**Data brief on crystals of four elements: volume per atom and longitudinal speed of sound**

I ran PET-OMat-S calculations in UPET 0.3.1 on 20 crystals of four elements, and the table below collects their volume per atom and longitudinal speed of sound.

```
crystal      structure  volume per atom (Å³)  longitudinal speed of sound (km/s)
AlGa6InSb8       F-43m                 30.85                                 3.8
Ga5BSb5As         Pmm2                 26.83                                 4.0
Al2Ga2InP5         R3m                 21.92                                 6.1
AlIn3SbN3           Pm                 17.83                                 4.5
Nb5VCoRh          Pmm2                 16.32                                 6.0
Ta2NbMoP4           Pm                 15.94                                 5.7
La2ScAlO6           Pm                 15.53                                 5.5
LaZrTaO6          P312                 14.66                                 5.7
Pd3Pt2RuSi3         Pm                 14.63                                 4.7
Al3GaIn4N8          Cm                 13.35                                 6.7
TiMn2Co4Sb      P4/nmm                 13.02                                 5.6
Sr2GaSbO6        Fm-3m                 12.72                                 6.6
CoNiSiGe            Pm                 12.70                                 5.9
FeCoCuPd          Pmmm                 12.62                                 5.2
LaEuTi2O6       P4/mmm                 12.32                                 6.7
Zr2Hf2NbN5          Cm                 11.73                                 6.5
Hf2NbCN2          Imm2                 11.71                                 6.2
Fe4CoNi5Ru2       I4mm                 11.67                                 5.8
LiMg4B3N6        Im-3m                 10.60                                 8.1
TiMnAl2O6           R3                  9.92                                 8.4
```

I find the largest volume per atom for AlGa6InSb8 (30.85 Å³) and the smallest for TiMnAl2O6 (9.92 Å³). I see a tendency for a higher longitudinal speed of sound to go with a smaller volume per atom. It is not without exceptions.

Compare Al2Ga2InP5 with FeCoCuPd: Al2Ga2InP5 has the higher longitudinal speed of sound (6.1 km/s versus 5.2 km/s), but a volume per atom (21.92 Å³) that is larger than that of FeCoCuPd (12.62 Å³). The 5 crystals that contain gallium have a mean volume per atom of 21.13 Å³. The others average 13.41 Å³. The longitudinal speed of sound hardly differs between Al2Ga2InP5 (6.1 km/s) and Hf2NbCN2 (6.2 km/s), while the volume per atom does, at 21.92 Å³ against 11.71 Å³.